**Crystals that contain iron: calculated formation energy and mean nearest-neighbour distance**

Using PBEsol as implemented in VASP, we computed the formation energy and mean nearest-neighbour distance of 13 crystals that contain iron. The table below summarizes these values. The mean atomic mass listed here is fixed by the formula and is therefore not an outcome of the calculations.

```
crystal	structure	formation energy (eV/atom)	mean nearest-neighbour distance (Å)	mean atomic mass (u)
MnFeCo	Cmme	0.09	2.3926	56.57
Ti2Fe4SnC	R-3m	0.09	2.1942	56.23
GaFe2	P6/mmm	-0.01	2.3893	60.47
MnAlFeAu	F-43m	-0.12	2.5947	83.68
InFeH2S4	Amm2	-0.29	1.9425	37.62
FeNiB2	P2/c	-0.39	1.9265	34.04
FeCoSi4	R-3m	-0.48	2.3063	37.85
Al3FePt4	P3m1	-0.53	2.5610	114.64
FeSeS	P2/m	-0.54	2.2553	55.63
Zr6FeTe2	P-62m	-0.60	2.7805	95.38
ZnFe2O4	spinel	-1.27	1.9668	34.44
MnIn4FeO8	F-43m	-1.47	2.0801	49.86
ScFeBiSbO6	R3	-1.85	2.0256	52.75
```

In general, the mean atomic mass is higher where the mean nearest-neighbour distance is larger, although the trend is not strict. An exception is FeCoSi4: its mean nearest-neighbour distance is larger than that of Ti2Fe4SnC (2.3063 Å against 2.1942 Å), yet its mean atomic mass is lower (37.85 u against 56.23 u). Among these crystals, Zr6FeTe2 has the largest mean nearest-neighbour distance at 2.7805 Å, while FeNiB2 has the smallest at 1.9265 Å.